We report the mean nearest-neighbour distance and band gap of 6 crystals that contain scandium. The values were obtained from LDA+U calculations in the unnamed code. The mean atomic mass in the table is not a result of the calculations. It follows directly from the chemical formula.

| crystal | structure | mean nearest-neighbour distance (Å) | band gap (eV) | mean atomic mass (u) |
|---|---|---|---|---|
| ScRh3C | Pm-3m | 2.174 | 0.000 | 73.14 |
| ScIn2Cu3O6 | C2/m | 1.907 | 1.924 | 46.77 |
| Sc2InCu3O6 | C2/m | 1.899 | 2.625 | 40.95 |
| CuScO2 | R-3m | 1.890 | 3.384 | 35.12 |
| Sc2TaVO8 | I-4 | 1.858 | 2.582 | 37.48 |
| ScTaVAlO8 | I-4 | 1.856 | 2.111 | 35.99 |

Of all crystals listed, ScRh3C has the largest mean nearest-neighbour distance (2.174 Å), while ScTaVAlO8 has the smallest mean nearest-neighbour distance (1.856 Å). On the whole, the mean nearest-neighbour distance and the mean atomic mass rise together, with a larger mean nearest-neighbour distance mostly matching a higher mean atomic mass. A departure from this pattern appears for CuScO2 and Sc2TaVO8. The mean nearest-neighbour distance is larger for CuScO2 (1.890 Å) than for Sc2TaVO8 (1.858 Å), yet the mean atomic mass is lower for CuScO2 (35.12 u) than for Sc2TaVO8 (37.48 u).